Log entry: electron–phonon coupling constant, electron mean free path at 300 K and c-axis phonon-limited resistivity at 300 K of crystals of space group P3m1

Calculated values, PBEsol in the unnamed plane-wave code: electron–phonon coupling constant, electron mean free path at 300 K and c-axis phonon-limited resistivity at 300 K for 11 crystals of space group P3m1, one row per crystal. The mean atomic mass is not a result of the calculations. It follows from the formula.

| crystal | electron–phonon coupling λ | electron mean free path at 300 K (nm) | mean atomic mass (u) | c-axis phonon-limited resistivity at 300 K (μΩ cm) |
|---|---|---|---|---|
| AgAu | 0.168 | 36.3 | 152 | 3.48 |
| Nb2MoCN2 | 0.178 | 10.2 | 54 | 68.14 |
| Nb4MoCN4 | 0.210 | 7.3 | 54 | 1558.76 |
| Ti3Al2WC2 | 0.237 | 9.2 | 51 | 176.33 |
| WMoB | 0.337 | 9.1 | 97 | 8.82 |
| HfTaCN | 0.350 | 10.4 | 96 | 14.63 |
| Nb2W2CN3 | 0.370 | 9.0 | 76 | 75.91 |
| TaNbCN | 0.540 | 3.9 | 75 | 35.07 |
| V3Al2MoN2 | 0.542 | 3.2 | 41 | 107.34 |
| ZrHfTiN3 | 0.694 | 4.8 | 60 | 16.61 |
| TaSiC2 | 0.927 | 2.4 | 58 | 60.22 |

TaSiC2 has the largest electron–phonon coupling constant in the table (0.927), and AgAu has the smallest electron–phonon coupling constant (0.168). Crystals with a larger electron–phonon coupling constant mostly have a shorter electron mean free path at 300 K, though not in every case. One exception is HfTaCN: its electron–phonon coupling constant is larger than that of Nb4MoCN4 (0.350 against 0.210), yet its electron mean free path at 300 K is longer (10.4 nm against 7.3 nm). Averaged over the 3 crystals that contain tantalum, the electron–phonon coupling constant is 0.606. For the rest it is 0.342.